For each of 12 crystals of space group P-31m, we calculated the refractive index and lattice parameter c with PBEsol, using VASP, and the results are collected in the table below.

\begin{tabular}{lrr}
\hline
crystal & long-wavelength refractive index & c (Å) \\
\hline
Li2SnF6 & 1.51 & 4.5637 \\
Li2HfF6 & 1.52 & 4.6054 \\
Li2ZrF6 & 1.54 & 4.6371 \\
GaSiO3 & 1.88 & 6.0695 \\
CdAs2O6 & 2.04 & 4.8885 \\
CdSb2O6 & 2.06 & 4.8163 \\
CaTa2O6 & 2.08 & 4.9516 \\
PbSb2O6 & 2.12 & 5.3656 \\
HgAs2O6 & 2.24 & 5.0094 \\
GeSb2O6 & 2.31 & 4.8638 \\
SnSb2O6 & 2.31 & 5.2170 \\
In2MoO6 & 2.65 & 4.4290 \\
\hline
\end{tabular}

Of all the crystals in the table, In2MoO6 has the highest refractive index, at 2.65, and Li2SnF6 the lowest refractive index, at 1.51. We looked for a connection between refractive index and lattice parameter c in these data but found none that is clear. The 9 crystals that contain oxygen have a mean refractive index of 2.19, while the rest average 1.52.